Calculated mean nearest-neighbour distance, density and band gap for crystals that contain fluorine

Calculated mean nearest-neighbour distance, density and band gap of 8 crystals that contain fluorine are collected in the table. All values were obtained with PBE+D3(BJ) in CP2K 2026.2. Measured band gaps are usually larger than those calculated with PBE+D3(BJ).

```
crystal             mean nearest-neighbour distance (Å)  density (g/cm³)  band gap (eV)
AgF2 (rutile)                                     2.080            5.389           0.00
Sr2NF (R-3m)                                      2.619            4.570           1.57
KAuF4 (I4/mcm)                                    2.088            4.835           2.29
Sr4H3F5 (P-43m)                                   2.523            3.764           4.81
RbK3Cl2F2 (Pm)                                    2.757            2.302           5.06
Ba4Cl5F3 (Pm)                                     2.850            4.136           5.49
Sr2CaMgF8 (I4/mmm)                                2.329            3.764           6.17
SrCa2F6 (Immm)                                    2.392            3.552           7.03
```

Values of the band gap lie between 0.00 eV, for AgF2, and 7.03 eV, for SrCa2F6. A higher density is, in most cases, accompanied by a smaller band gap. Compared with RbK3Cl2F2, Sr2CaMgF8 has a higher density (3.764 g/cm³ against 2.302 g/cm³) but a larger band gap (6.17 eV against 5.06 eV), contrary to the trend.